Mean nearest-neighbour distance, ionisation energy, band gap and electron affinity across a set of films with (110) faces

The table below lists the mean nearest-neighbour distance, ionisation energy, band gap and electron affinity of 13 films with (110) faces, which I calculated with PBEsol in the unnamed code.

| crystal | crystal structure | film | mean nearest-neighbour distance (Å) | ionisation energy (eV) | band gap (eV) | electron affinity (eV) |
|---|---|---|---|---|---|---|
| Cd2SeS(110) | – | 8 Å, S at the surface | 2.574 | 5.3 | 0.37 | 4.89 |
| CdGeAs2(110) | – | 8 Å, As at the surface | 2.459 | 5.0 | 0.56 | 4.42 |
| SnSeS(110) | Imma | 8.0 Å | 2.557 | 5.8 | 0.67 | 5.14 |
| Al7As5P2(110) | – | 14 Å, P at the surface | 2.408 | 5.4 | 0.74 | 4.69 |
| Ga3Sb2As(110) | Cmc2_1 | 12.4 Å | 2.503 | 4.7 | 0.78 | 3.92 |
| AlAs(110) | zinc blende | 18.1 Å | 2.445 | 5.4 | 0.85 | 4.50 |
| ZnTe(110) | zinc blende | 6.4 Å | 2.584 | 5.2 | 1.44 | 3.77 |
| PbSe(110) | rock salt | 4.4 Å | 2.817 | 4.8 | 1.53 | 3.29 |
| MgO(110) | rock salt | 22.3 Å | 2.078 | 4.7 | 2.20 | 2.47 |
| AlN(110) | zinc blende | 9.3 Å | 1.847 | 5.7 | 2.63 | 3.11 |
| GeO2(110) | C222_1 | 4.4 Å | 1.752 | 8.3 | 3.45 | 4.83 |
| Si2N2O(110) | Cmc2_1 | 14.1 Å | 1.659 | 6.8 | 3.75 | 3.01 |
| KF(110) | rock salt | 3.8 Å | 2.456 | 5.9 | 4.95 | 0.91 |

Crystals with a larger electron affinity mostly had a smaller band gap. One exception was GeO2(110): its electron affinity was larger than that of Ga3Sb2As(110) (4.83 eV against 3.92 eV), yet its band gap was larger (3.45 eV against 0.78 eV). Al7As5P2(110) and CdGeAs2(110) broke the trend as well: Al7As5P2(110) had the larger electron affinity (4.69 eV against 4.42 eV), yet its band gap was larger than that of CdGeAs2(110) (0.74 eV against 0.56 eV). The smallest electron affinity belonged to KF(110) (0.91 eV) and the largest electron affinity to SnSeS(110) (5.14 eV).